The table below lists the mean nearest-neighbour distance and density of 7 crystals that contain scandium, calculated with PET-OMat-S in UPET. The mean atomic mass given in the table is not a calculated quantity. It follows directly from the chemical formula.

| crystal | structure | mean atomic mass (u) | mean nearest-neighbour distance (Å) | density (g/cm³) |
|---|---|---|---|---|
| MgSc | R-3m | 34.6 | 3.24 | 2.4 |
| LiSc | P4mm | 25.9 | 3.00 | 2.0 |
| ScAuGe | P4/nmm | 104.9 | 2.79 | 7.9 |
| ScCu2 | I4/mmm | 57.3 | 2.68 | 6.3 |
| Sc2Co2SiSn | Fmm2 | 59.1 | 2.55 | 6.0 |
| ScInO3 | C2/m | 41.6 | 2.07 | 5.3 |
| ScAlGaInO6 | Cm | 35.2 | 1.93 | 5.0 |

Of all entries, ScAuGe has the highest density and LiSc the lowest density, at 7.9 g/cm³ and 2.0 g/cm³ respectively. The data suggest a general tendency: where the density is higher, the mean atomic mass is usually higher too. One departure from the trend concerns ScCu2 and Sc2Co2SiSn. With 6.3 g/cm³ against 6.0 g/cm³, ScCu2 has the higher density, but its mean atomic mass (57.3 u) is lower than that of Sc2Co2SiSn (59.1 u). Although the atoms of Sc2Co2SiSn are heavier, it is the less dense of the two. This follows from the volume per atom, which is 16.36 Å³ for Sc2Co2SiSn against 15.15 Å³ for ScCu2.